Outward shift of the neighbours and defect formation energy of point defects in crystals that contain magnesium

Let's start with the table. It has 11 point defects in crystals that contain magnesium, and the outward shift of the neighbours and defect formation energy for each come from calculations with SevenNet-l3i5+D3(BJ) in SevenNet 0.13.0.

| crystal | crystal structure | defect | mean outward shift of neighbours (Å) | defect formation energy (eV) |
|---|---|---|---|---|
| Mg3ZnO4 | Pm-3m | O vacancy (next to 6 Mg), cell of 31 atoms | 0.019 | 7.6 |
| Mg2TiSiO6 | Cm | O vacancy (next to 1 Si), cell of 29 atoms | -0.111 | 6.1 |
| Mg2ZnCdO4 | P4/mmm | O vacancy (next to 4 Mg and 2 Zn), cell of 31 atoms | 0.016 | 5.8 |
| Mg3Zn2CdSe6 | P3m1 | Mg vacancy (site 2 of 3), cell of 35 atoms | -0.267 | 4.3 |
| MgSn2O3 | P2_1/m | Mg vacancy, cell of 23 atoms | 0.186 | 3.5 |
| MgSnO2 | P2_1/m | Sn vacancy, cell of 31 atoms | 0.233 | 3.0 |
| MgZnCdO3 | P2_1/m | Zn-on-Mg antisite, cell of 24 atoms | 0.031 | 2.9 |
| Mg2GeSnN4 | Pc | N vacancy (site 2 of 4), cell of 31 atoms | -0.005 | 2.7 |
| MgSn2Br6 | P-31m | Sn vacancy, cell of 26 atoms | -0.053 | 1.3 |
| MgO | P4_2/mnm | O vacancy, cell of 31 atoms | -0.044 | 1.1 |
| MgSn3O4 | Pmm2 | Mg-on-Sn antisite (site 2 of 2), cell of 32 atoms | 0.066 | -1.9 |

For outward shift of the neighbours and defect formation energy, there's no clear pattern across the table. Averaged over the 8 crystals that contain oxygen, the outward shift of the neighbours is 0.050 Å, while the others come to -0.108 Å. The energies below are for neutral defects, with atoms exchanged with the pure elements.